Computed minimum direct gap, mean nearest-neighbour distance and density for crystals that contain scandium

In VASP 6.6.1, with r2SCAN, the minimum direct gap, mean nearest-neighbour distance and density were calculated for 16 crystals that contain scandium, and the table reports the results. The mean atomic mass is not a calculated result but follows from the formula.

| crystal | structure | mean atomic mass (u) | minimum direct gap (eV) | mean nearest-neighbour distance (Å) | density (g/cm³) |
|---|---|---|---|---|---|
| ScCuSe2 | R-3m | 66.61 | 1.8 | 2.359 | 4.405 |
| ScAlCd4O7 | P6_3/mmc | 48.74 | 0.9 | 2.081 | 5.814 |
| ScGaInN3 | I4mm | 45.25 | 1.5 | 2.123 | 6.628 |
| ScAlIn2N4 | Cmmm | 44.70 | 1.5 | 2.188 | 6.532 |
| ScGa2InN4 | P4mm | 44.41 | 1.4 | 2.069 | 6.767 |
| Sc4GaIn3N8 | Pm | 44.13 | 1.7 | 2.231 | 6.267 |
| Sc2InN3 | Immm | 41.13 | 2.1 | 2.244 | 5.747 |
| Sc2In2BN5 | R3m | 40.04 | 1.8 | 2.182 | 6.173 |
| YSc4InN6 | Amm2 | 38.97 | 1.4 | 2.155 | 4.522 |
| Li2ScSbS4 | C2/m | 38.60 | 1.6 | 2.633 | 3.353 |
| Sc3InN4 | P-6m2 | 38.21 | 1.7 | 2.155 | 4.593 |
| K2LiScCl6 | Fm-3m | 34.28 | 4.2 | 2.692 | 2.285 |
| ScAlGa2O6 | P-6m2 | 30.74 | 3.2 | 1.952 | 4.811 |
| ScVO4 | I4_1/amd | 26.65 | 3.0 | 1.778 | 3.748 |
| LiScO2 | I4_1/amd | 20.97 | 4.5 | 2.104 | 3.420 |
| Na2ScPCO7 | P2_1/m | 20.49 | 5.0 | 1.614 | 2.611 |

Taken over the whole table, a lower mean atomic mass is mostly found together with a larger minimum direct gap. The tendency does not hold for ScCuSe2 and YSc4InN6. Of the two, ScCuSe2 has the larger minimum direct gap (1.8 eV against 1.4 eV), while its mean atomic mass is higher: 66.61 u against 38.97 u. Also at odds with the tendency are Sc2InN3 and Sc3InN4. With 2.1 eV against 1.7 eV, Sc2InN3 has the larger minimum direct gap, while its mean atomic mass is higher (41.13 u compared with 38.21 u for Sc3InN4).